Crystals that contain molybdenum: density, Fermi velocity and volume per atom

We calculate the density, Fermi velocity and volume per atom of 15 crystals that contain molybdenum. We use WC and run the calculations in SIESTA. The table below shows the results. The column of mean atomic mass needs no calculation. The formula determines it.

```
crystal,mean atomic mass (u),density (g/cm³),mean Fermi velocity (×10⁵ m/s),volume per atom (Å³)
MoSi2 (fluorite),50.7,5.10,4.4,16.5
MoB (Cmcm),53.4,8.64,5.8,10.3
ZrMoN2 (P-3m1),53.8,8.15,3.4,11.0
MoN (NiAs type),55.0,9.23,6.9,9.9
Ti2NiMo (P4/mmm),62.6,7.24,2.9,14.3
Ti2CuMo (P4/mmm),63.8,7.15,3.2,14.8
Ti2GaMo (P4/mmm),65.4,6.99,3.6,15.5
TiMo (C2/m),71.9,7.53,3.5,15.9
TiMo (R-3m),71.9,7.53,4.2,15.8
NiMo (WC type),77.3,9.79,4.4,13.1
AgMo3 (Cmmm),98.9,10.37,5.8,15.8
AgMo3 (Cu3Au type),98.9,10.57,6.3,15.5
TaNbMo2 (P2/m),116.4,11.74,6.3,16.5
NbWMo2 (P2/m),117.2,12.12,7.5,16.0
WMo (Cmmm),139.9,14.81,7.8,15.7
```

The table shows a trend. The Fermi velocity is usually higher in crystals whose density is higher. MoSi2 has a density of 5.10 g/cm³ and a Fermi velocity of 4.4 ×10⁵ m/s. ZrMoN2 has a higher density, 8.15 g/cm³. Its Fermi velocity, 3.4 ×10⁵ m/s, is nonetheless lower. This pair goes against the trend. The 5 crystals that contain titanium have a mean Fermi velocity of 3.5 ×10⁵ m/s. The others have a mean of 5.9 ×10⁵ m/s. The Fermi velocity of WMo is 7.8 ×10⁵ m/s. This is the highest value here. The lowest value belongs to Ti2NiMo, at 2.9 ×10⁵ m/s.